This table holds calculated minimum direct gaps for 9 crystals of space group R-3m. The calculations used LDA and were run in FLEUR. For the structures, I used the result of a relaxation with PBE done before these runs. The mean atomic mass in the table is not a result of the calculations. It follows from the formula of each crystal.

| crystal | mean atomic mass (u) | minimum direct gap (eV) |
|---|---|---|
| B6P | 14 | 2.45 |
| NaAlO2 | 20 | 4.62 |
| ScAgF4 | 38 | 2.31 |
| Y3AlN4 | 44 | 1.12 |
| Y3GaN4 | 49 | 1.32 |
| Y3InN4 | 55 | 1.41 |
| MgZnSe2 | 62 | 0.47 |
| Na3AuI4 | 97 | 1.22 |
| CsPt2Se3 | 127 | 0.96 |

At the top of the minimum direct gap range is NaAlO2 with 4.62 eV, and at the bottom is MgZnSe2 with 0.47 eV. Crystals with a larger minimum direct gap mostly have a lower mean atomic mass. Y3InN4 does not follow this: its minimum direct gap is larger than that of Y3AlN4 (1.41 eV against 1.12 eV), yet its mean atomic mass is higher (55 u against 44 u). Along Y3AlN4 1.12 eV, Y3GaN4 1.32 eV, Y3InN4 1.41 eV, where one element moves down its group, the minimum direct gap rises step by step.